# Crystals of three elements: longitudinal speed of sound and elastic constant C12

For 11 crystals of three elements, longitudinal speed of sound and elastic constant C12 were computed with PET-OMAD-S, using UPET, and are collected below.

| crystal | structure | longitudinal speed of sound (km/s) | C12 (GPa) |
|---|---|---|---|
| BaHgO2 | R-3m | 3.20 | 30.01 |
| VMo4Si10 | I4/mmm | 8.18 | 119.04 |
| MgAuSn | half-Heusler | 3.63 | 55.63 |
| NbVC2 | P4/mmm | 8.35 | 220.50 |
| BaMg2Sb2 | P-3m1 | 3.90 | 21.26 |
| CaPdTe | I4_1md | 3.78 | 38.33 |
| LuCu2Si2 | I4/mmm | 4.95 | 61.09 |
| CsYSe2 | R-3m | 3.69 | 18.67 |
| TaV5N6 | P-62m | 8.29 | 188.96 |
| HfSnTe4 | I-4 | 2.06 | 6.11 |
| Al2BSb3 | P3m1 | 4.61 | 34.92 |

Set side by side, elastic constant C12 and longitudinal speed of sound mostly move in the same direction, a higher elastic constant C12 going with a higher longitudinal speed of sound. Compared with BaMg2Sb2, MgAuSn has a higher elastic constant C12, 55.63 GPa against 21.26 GPa, and nevertheless a lower longitudinal speed of sound, 3.63 km/s against 3.90 km/s. Averaged over the 3 crystals that contain vanadium, the elastic constant C12 is 176.17 GPa. The remaining crystals average 33.25 GPa. The highest elastic constant C12 in the table belongs to NbVC2 (220.50 GPa), the lowest elastic constant C12 to HfSnTe4 (6.11 GPa).